Films with (110) faces: surface energy and work function

I calculated the surface energy and work function of 12 films with (110) faces with PBE in VASP, and the results are in the table below.

\begin{tabular}{lrrrr}
\hline
crystal & crystal structure & film & surface energy (J/m²) & work function (eV) \\
\hline
LiTiO2(110) & P4/mmm & 4.2 Å & 0.6 & 2.150 \\
Ti3NbN4(110) & P4/mmm & 10.8 Å & 1.2 & 2.986 \\
TiH2(110) & fluorite & 10.9 Å & 1.6 & 3.190 \\
HfTaC2(110) & P4/mmm & 6.8 Å & 1.5 & 3.334 \\
LaAlGe(110) & I4\_1md & 6.2 Å & 0.9 & 3.462 \\
Fe2Co(110) & Cmme & 3.5 Å & 2.4 & 4.284 \\
CuW(110) & P4/mmm & 7.5 Å & 2.3 & 4.394 \\
WSiGe(110) & I4mm & 4.6 Å & 1.9 & 4.494 \\
GaCo2Sn(110) & P4/mmm & 4.3 Å & 1.0 & 4.516 \\
Al2Pt(110) & antifluorite & 4.2 Å & 1.4 & 4.523 \\
TlAs(110) & zinc blende & 13.5 Å & 0.3 & 4.607 \\
Fe3CoNi2(110) & Pmmm & 4.1 Å & 2.1 & 4.716 \\
\hline
\end{tabular}

The smallest work function belongs to LiTiO2(110), at 2.150 eV. The largest belongs to Fe3CoNi2(110), at 4.716 eV. I don't see a clear connection between the surface energy and the work function in these results. For the 3 crystals that contain titanium, the average work function is 2.775 eV. For all the others it is 4.259 eV.